Calculated minimum direct gap and Debye temperature of crystals of four elements

Each row is one of 10 crystals of four elements. The columns give the minimum direct gap and Debye temperature. These were calculated in SIESTA 5.4.2 with PBEsol.

| crystal | minimum direct gap (eV) | elastic Debye temperature (K) |
|---|---|---|
| NbAu3Te3Se (R3m) | 1.325 | 145.25 |
| Cs2YAgF6 (Fm-3m) | 3.517 | 207.13 |
| Mg2AlAgSe4 (I-42m) | 1.800 | 213.93 |
| AlTlAsP (R3m) | 0.148 | 270.33 |
| MgZn2CdO4 (Amm2) | 0.742 | 284.53 |
| NaLi4Ag3S4 (P-43m) | 1.103 | 285.52 |
| Al3CuAs2Se2 (P-4m2) | 0.971 | 325.34 |
| BiCN2F (Cmcm) | 1.406 | 332.39 |
| SrHf2PbO6 (Fm-3m) | 3.143 | 464.97 |
| Ba2ZrHfO6 (P4/mmm) | 3.408 | 509.84 |

The Debye temperature ranges from 145.25 K for NbAu3Te3Se to 509.84 K for Ba2ZrHfO6. The Debye temperature and the minimum direct gap show no clear relation in this table. The 3 crystals that contain oxygen have a mean Debye temperature of 419.78 K. The others have a mean of 254.27 K.